**Distance to the site's neighbours, change in volume per atom and maximum gap near the Fermi level in point defects in crystals that contain sulfur, computed values**

Calculated values only: distance to the site's neighbours, change in volume per atom and maximum gap near the Fermi level of 17 point defects in crystals that contain sulfur, obtained with VASP at the rev-vdW-DF2 level.

```
crystal     crystal structure                                              defect  mean distance to neighbours (Å)  change in volume (%)  max. gap near the Fermi level (eV)
ZnPS3                    C2/m                          Se-doped, cell of 30 atoms                            2.210                 1.006                               1.812
Ge2SeS                 Pmn2_1                                            6.25% Li                            2.425                -0.580                               1.012
MnPS3                    C2/m                          Mg-doped, cell of 30 atoms                            2.606                 0.721                               0.854
TiZnAs2S8                  C2                                             6.25% P                            2.112                 3.196                               0.846
Mo2SeS3                  Imm2                           W-doped, cell of 24 atoms                            2.487                 0.154                               0.833
ZrHfS4                   C2/m                                              25% Bi                            2.704                 2.050                               0.814
GeSnS2                 Pmn2_1                          Se-doped, cell of 32 atoms                            2.773                 0.745                               0.722
Mo4Se5S3                 P3m1                                             6.67% P                            2.435                -1.337                               0.515
Ge4Se3S                    Pm                                            6.25% Ga                            2.527                -0.760                               0.507
GeSnSeS                    Pm                                            12.5% Bi                            2.788                 0.799                               0.492
WMoSeS3                    Cm                          Re-doped, cell of 24 atoms                            2.429                -0.192                               0.463
GaIn3Se2S2                 Pm                                              25% Br                            2.867                 1.302                               0.453
SnSeS                    P3m1                                            6.67% In                            2.752                -0.161                               0.435
Sn2SeS3                  P3m1                           I-doped, cell of 24 atoms                            3.039                 4.655                               0.432
Ge4TeSeS2                  Pm                                            6.25% Ga                            2.750                -0.651                               0.406
Sb2Te2S                   R3m  12.5% Bi, +1.2% biaxial strain in the (0001) plane                            3.170                -0.100                               0.274
W4Se5S3                  P3m1                                            11.1% As                            2.547                 0.256                               0.274
```

A larger distance to the site's neighbours tends to come with a smaller maximum gap near the Fermi level in this set. Not every pair fits. GeSnSeS with 12.5% Bi has 2.788 Å for the distance to the site's neighbours and W4Se5S3 with 11.1% As has 2.547 Å, but the maximum gap near the Fermi level of GeSnSeS with 12.5% Bi (0.492 eV) is larger than that of W4Se5S3 with 11.1% As (0.274 eV).